**Calculated minimum direct gap and ionisation energy for films with (11-20) faces**

Below are the minimum direct gap and ionisation energy for 10 films with (11-20) faces. All values come from PBEsol+D3(BJ) calculations that I ran in GPAW 26.7.0. The crystal structures were relaxed beforehand with r2SCAN.

| crystal | crystal structure | film | minimum direct gap (eV) | ionisation energy (eV) |
|---|---|---|---|---|
| AlBN2(11-20) | P3m1 | 5.7 Å | 2.432 | 5.1 |
| CdSe(11-20) | wurtzite | 4.3 Å | 2.340 | 5.9 |
| Zn3SeS2(11-20) | P3m1 | 7.7 Å | 2.218 | 5.9 |
| Al2GaAs2P(11-20) | P3m1 | 4.0 Å | 2.028 | 5.7 |
| ZnHgTeSe(11-20) | P3m1 | 6.5 Å | 1.366 | 5.5 |
| Ge3Sn(11-20) | P3m1 | 8.3 Å, H-capped | 1.221 | 4.6 |
| Ga2AsP(11-20) | R3m | 9.8 Å | 1.114 | 5.1 |
| Cs2O(11-20) | R-3m | 18.6 Å | 0.918 | 2.2 |
| AlInSbP(11-20) | R3m | 10.7 Å | 0.829 | 4.9 |
| InBP2(11-20) | R3m | 7.3 Å | 0.825 | 5.0 |

In general, a larger minimum direct gap goes with a higher ionisation energy in this set, with some exceptions. One exception is AlBN2(11-20): its minimum direct gap is larger than that of Al2GaAs2P(11-20) (2.432 eV against 2.028 eV), yet its ionisation energy is lower (5.1 eV against 5.7 eV).